Exercise: mean nearest-neighbour distance and surface energy for films with (11-20) faces

This exercise uses 13 films with (11-20) faces. Their mean nearest-neighbour distance and surface energy come from calculations with PET-OMAD-S+D3(BJ) in UPET 0.3.1.

\begin{tabular}{lrrrr}
\hline
crystal & crystal structure & film & mean nearest-neighbour distance (Å) & surface energy (J/m²) \\
\hline
Zn4CdS5(11-20) & R3m & 7.7 Å & 2.2797 & 0.69 \\
GaInSbAs(11-20) & P3m1 & 8.6 Å & 2.5238 & 0.72 \\
In2AsP(11-20) & R3m & 4.2 Å & 2.5332 & 0.75 \\
Bi4Te3(11-20) & R-3m & 11.2 Å & 3.0122 & 0.77 \\
GaAlSb2(11-20) & R3m & 8.7 Å & 2.6301 & 0.81 \\
Al2PN(11-20) & P3m1 & 3.5 Å & 1.9143 & 0.82 \\
NaNbSe2(11-20) & P6\_3/mmc & 5.3 Å & 2.6176 & 1.39 \\
CdSnO3(11-20) & R-3 & 8.2 Å & 2.0617 & 1.47 \\
CuScO2(11-20) & R-3m & 4.8 Å & 1.8571 & 1.58 \\
B3SbAs2(11-20) & P3m1 & 5.2 Å & 2.0520 & 1.76 \\
ScGaN2(11-20) & P3m1 & 6.7 Å & 1.9229 & 1.84 \\
GaBPN(11-20) & R3m & 9.6 Å & 1.7151 & 1.86 \\
MgZnO2(11-20) & R-3m & 4.6 Å & 2.0445 & 2.50 \\
\hline
\end{tabular}

There is a trend. A higher surface energy tends to go with a smaller mean nearest-neighbour distance. Not every pair follows the trend. Take GaAlSb2(11-20) and Zn4CdS5(11-20), with a surface energy of 0.81 J/m² and 0.69 J/m². The mean nearest-neighbour distance values are 2.6301 Å and 2.2797 Å. So the mean nearest-neighbour distance of GaAlSb2(11-20) is larger, against the trend. Split the table in two. The 3 crystals that contain oxygen have a mean surface energy of 1.85 J/m². The rest have 1.14 J/m². Of all the crystals, MgZnO2(11-20) has the highest surface energy. It is 2.50 J/m². At the other end stands Zn4CdS5(11-20), with 0.69 J/m². GaAlSb2(11-20) and Al2PN(11-20) are almost alike in surface energy, with 0.81 J/m² and 0.82 J/m². In mean nearest-neighbour distance they are clearly apart, with 2.6301 Å and 1.9143 Å.